Crystals that contain zirconium: formation energy, maximum zone-centre phonon frequency without LO shift and mean nearest-neighbour distance

Values of formation energy, maximum zone-centre phonon frequency without LO shift and mean nearest-neighbour distance were computed with PBEsol in GPAW 26.7.0 for 11 crystals that contain zirconium. They are listed below.

\begin{tabular}{lrrrr}
\hline
crystal & structure & formation energy (eV/atom) & max. phonon at Γ, no LO shift (cm⁻¹) & mean nearest-neighbour distance (Å) \\
\hline
Zr2Ni & I4/mcm & -0.358 & 228 & 2.67 \\
ZrCoBi & half-Heusler & -0.519 & 225 & 2.66 \\
ZrHfC2 & R-3m & -0.972 & 684 & 2.32 \\
Ba2ZrTiO6 & Fm-3m & -3.286 & 773 & 2.17 \\
Sr2ZrTiO6 & I4/m & -3.302 & 807 & 2.10 \\
ZrS2 & P4\_2/nmc & -1.424 & 369 & 2.54 \\
Li5Zr2 & R-3m & 0.398 & 407 & 2.71 \\
Zr3N & R-3c & -1.038 & 517 & 2.24 \\
Lu2Zr2O7 & Fd-3m & -3.481 & 774 & 2.11 \\
ZrTaC2 & P4/mmm & -0.822 & 631 & 2.26 \\
ZrSO & P2\_13 & -2.626 & 578 & 2.24 \\
\hline
\end{tabular}

For most crystals in the table, a larger mean nearest-neighbour distance corresponds to a higher formation energy. The trend is broken by ZrS2 and ZrTaC2. With 2.54 Å, ZrS2 has a larger mean nearest-neighbour distance than ZrTaC2 with 2.26 Å, but the formation energy of ZrS2 (-1.424 eV/atom) is lower than that of ZrTaC2 (-0.822 eV/atom).